Computed values for crystals of space group Pm that contain nitrogen: electronic permittivity, volume per atom and static permittivity

The table below lists the calculated electronic permittivity, volume per atom and static permittivity of 19 crystals of space group Pm that contain nitrogen, obtained with PBEsol in the unnamed plane-wave code.

```json
[
  {"crystal": "Si3Ge2PbN8", "electronic relative permittivity": 5.9, "volume per atom (Å³)": 11.94, "static relative permittivity": 13.7},
  {"crystal": "Zr2Si3GeN8", "electronic relative permittivity": 5.9, "volume per atom (Å³)": 12.74, "static relative permittivity": 13.4},
  {"crystal": "Zr3Si3N8", "electronic relative permittivity": 6.2, "volume per atom (Å³)": 13.50, "static relative permittivity": 13.3},
  {"crystal": "YScAlGaN4", "electronic relative permittivity": 6.4, "volume per atom (Å³)": 13.13, "static relative permittivity": 13.2},
  {"crystal": "Hf2GeN4", "electronic relative permittivity": 6.5, "volume per atom (Å³)": 14.68, "static relative permittivity": 12.9},
  {"crystal": "ZrHfSi3GeN8", "electronic relative permittivity": 5.8, "volume per atom (Å³)": 12.42, "static relative permittivity": 12.0},
  {"crystal": "Al5B3N8", "electronic relative permittivity": 4.9, "volume per atom (Å³)": 8.68, "static relative permittivity": 11.6},
  {"crystal": "HfSi3Ge2N8", "electronic relative permittivity": 5.2, "volume per atom (Å³)": 11.97, "static relative permittivity": 11.5},
  {"crystal": "Sc3Al5N8", "electronic relative permittivity": 5.6, "volume per atom (Å³)": 11.70, "static relative permittivity": 11.3},
  {"crystal": "ZrSi3Ge2N8", "electronic relative permittivity": 5.3, "volume per atom (Å³)": 12.02, "static relative permittivity": 10.6},
  {"crystal": "HfSi2N4", "electronic relative permittivity": 5.4, "volume per atom (Å³)": 12.22, "static relative permittivity": 10.6},
  {"crystal": "Si3Ge2SnN8", "electronic relative permittivity": 5.0, "volume per atom (Å³)": 11.88, "static relative permittivity": 10.5},
  {"crystal": "Al5In3N8", "electronic relative permittivity": 5.7, "volume per atom (Å³)": 12.21, "static relative permittivity": 10.3},
  {"crystal": "Si4GeSnN8", "electronic relative permittivity": 4.8, "volume per atom (Å³)": 11.69, "static relative permittivity": 9.8},
  {"crystal": "Al5Ga3N8", "electronic relative permittivity": 5.0, "volume per atom (Å³)": 10.81, "static relative permittivity": 9.3},
  {"crystal": "Si3Ge3N8", "electronic relative permittivity": 4.7, "volume per atom (Å³)": 11.39, "static relative permittivity": 9.1},
  {"crystal": "GaAl3N4", "electronic relative permittivity": 4.9, "volume per atom (Å³)": 10.69, "static relative permittivity": 9.1},
  {"crystal": "Si2GeN4", "electronic relative permittivity": 4.6, "volume per atom (Å³)": 11.07, "static relative permittivity": 8.8},
  {"crystal": "Si5GeN8", "electronic relative permittivity": 4.4, "volume per atom (Å³)": 10.77, "static relative permittivity": 8.5}
]
```

At one end of the range sits Si3Ge2PbN8, with a static permittivity of 13.7. At the other end is Si5GeN8, with 8.5. Looking down the table, the crystals with a higher electronic permittivity mostly show a higher static permittivity as well. Not every crystal follows this pattern. Compare Al5In3N8 and Al5B3N8, whose electronic permittivity values are 5.7 and 4.9, respectively. Although the electronic permittivity of Al5In3N8 is higher, its static permittivity (10.3) is lower than that of Al5B3N8 (11.6). Splitting the table helps here: the 4 crystals that contain zirconium average 12.3 in static permittivity, the remaining ones 10.7.